### Mean nearest-neighbour distance, density and formation energy across crystals of space group C2/m

This entry collects mean nearest-neighbour distance, density and formation energy of 11 crystals of space group C2/m. We calculated everything with PET-MAD-S 1.6, using UPET. Mean atomic mass is worked out from the formula, not computed in the runs.

| crystal | mean nearest-neighbour distance (Å) | density (g/cm³) | mean atomic mass (u) | formation energy (eV/atom) |
|---|---|---|---|---|
| Sc3Al2N5 | 2.068 | 4.2 | 25.89 | −1.8294 |
| TiNbN2 | 2.128 | 6.9 | 42.20 | −1.5863 |
| Ti2Ta3C5 | 2.187 | 10.8 | 69.86 | −0.9116 |
| Hf6CN5 | 2.252 | 13.5 | 96.08 | −1.8145 |
| SiGe2Sn | 2.460 | 4.9 | 73.01 | 0.0567 |
| TiTaSi4 | 2.480 | 6.6 | 56.86 | −0.4529 |
| Na2In2S3 | 2.651 | 3.6 | 53.11 | −1.0595 |
| In2Cu | 2.678 | 7.9 | 97.73 | 0.0842 |
| Sn2Pb3S5 | 2.919 | 6.5 | 101.93 | −0.5905 |
| Cd3Te2Se | 2.930 | 7.0 | 111.90 | −0.4825 |
| SrCaCd4Sb4 | 2.956 | 5.9 | 106.44 | −0.6190 |

The mean nearest-neighbour distance of SrCaCd4Sb4 is largest in the table at 2.956 Å, while that of Sc3Al2N5 is smallest at 2.068 Å. On the whole, crystals with a larger mean nearest-neighbour distance also have a higher mean atomic mass, though not every pair follows this. Na2In2S3 and Hf6CN5 don't fit this. The mean nearest-neighbour distance of Na2In2S3 is larger (2.651 Å vs. 2.252 Å), but its mean atomic mass of 53.11 u is lower than the 96.08 u of Hf6CN5.